For 9 crystals of space group I-4 that contain nitrogen, we calculated the elastic constant C12 and volume per atom with MACE-MPA-0 in MACE, and the results are collected in the table below.

| crystal | C12 (GPa) | volume per atom (Å³) |
|---|---|---|
| Zn2AlPN4 | 120.6 | 10.7 |
| YTlGe2N4 | 106.8 | 14.7 |
| Mg2SiSnN4 | 101.8 | 12.6 |
| ScZn2PN4 | 119.6 | 11.6 |
| ScAlIn2N4 | 106.4 | 14.2 |
| AlNO4 | 12.8 | 11.3 |
| YAlIn2N4 | 104.0 | 15.1 |
| AlGa4N5 | 86.0 | 11.5 |
| Sc2AlGaN4 | 116.1 | 12.8 |

In the present data, volume per atom and elastic constant C12 vary largely independently of each other. The volume per atom ranges from 10.7 Å³ for Zn2AlPN4 to 15.1 Å³ for YAlIn2N4.